### Band gap, density and volume per atom of crystals that contain oxygen

For 14 crystals that contain oxygen, the band gap, density and volume per atom given here were calculated with PBEsol, using Quantum ESPRESSO 7.5.

\begin{tabular}{lrrrr}
\hline
crystal & structure & band gap (eV) & density (g/cm³) & volume per atom (Å³) \\
\hline
Ga2O3 & Ia-3 & 2.487 & 6.2 & 10.037 \\
Y2MgGeO6 & P4/mmm & 2.710 & 5.8 & 10.689 \\
SiPbO4 & I4\_1md & 0.653 & 7.6 & 10.935 \\
ZrTi2PbO6 & P4/mmm & 0.000 & 7.1 & 11.503 \\
YTi2AuO6 & Pmn2\_1 & 1.210 & 6.8 & 11.697 \\
GeSnO3 & cubic perovskite & 1.736 & 6.2 & 12.876 \\
In2CdGeO6 & P-6m2 & 0.000 & 6.5 & 13.003 \\
WBi2O6 & Aea2 & 1.960 & 9.4 & 13.715 \\
TaPO & P2\_1/c & 0.000 & 9.1 & 13.932 \\
Ag2MoO4 & spinel & 1.823 & 6.4 & 13.982 \\
KLaC2O6 & C2/m & 4.227 & 3.5 & 13.986 \\
Au2SeO2 & I4/mmm & 0.000 & 11.9 & 14.117 \\
TlAuO2 & R-3m & 0.000 & 12.7 & 14.159 \\
Nb4Sb2O & P-6m2 & 0.000 & 8.2 & 18.285 \\
\hline
\end{tabular}

In general, a larger band gap goes together with a lower density in this set, although the relation is not strict. WBi2O6 and In2CdGeO6 illustrate that the relation is not strict: WBi2O6 has the larger band gap of the two (1.960 eV against 0.000 eV), yet the higher density (9.4 g/cm³ against 6.5 g/cm³).